**The volume per atom, density, bulk modulus and shear modulus of elemental crystals**

This table collects the volume per atom, density, bulk modulus and shear modulus of 9 elemental crystals. Each value was calculated in VASP with rVV10.

| crystal | structure | volume per atom (Å³) | density (g/cm³) | bulk modulus (GPa) | shear modulus (GPa) |
|---|---|---|---|---|---|
| Ag | fcc | 18.148 | 9.87 | 93 | 26.8 |
| Si | diamond | 20.628 | 2.26 | 87 | 62.9 |
| Ni | fcc | 11.067 | 8.81 | 191 | 90.1 |
| Al | fcc | 16.363 | 2.74 | 79 | 33.8 |
| Tc | fcc | 14.875 | 10.93 | 285 | 131.3 |
| Re | fcc | 15.423 | 20.05 | 350 | 178.1 |
| Sn | diamond | 37.428 | 5.27 | 35 | 18.4 |
| Na | bcc | 34.736 | 1.10 | 9 | 2.9 |
| K | bcc | 67.755 | 0.96 | 4 | 1.4 |

Crystals with a higher shear modulus tend to have a higher bulk modulus as well. Si and Ag run against this tendency. Si has the higher shear modulus of the two (62.9 GPa and 26.8 GPa), while its bulk modulus is lower (87 GPa and 93 GPa). Among these crystals, Re has the highest shear modulus, at 178.1 GPa, and K the lowest, at 1.4 GPa.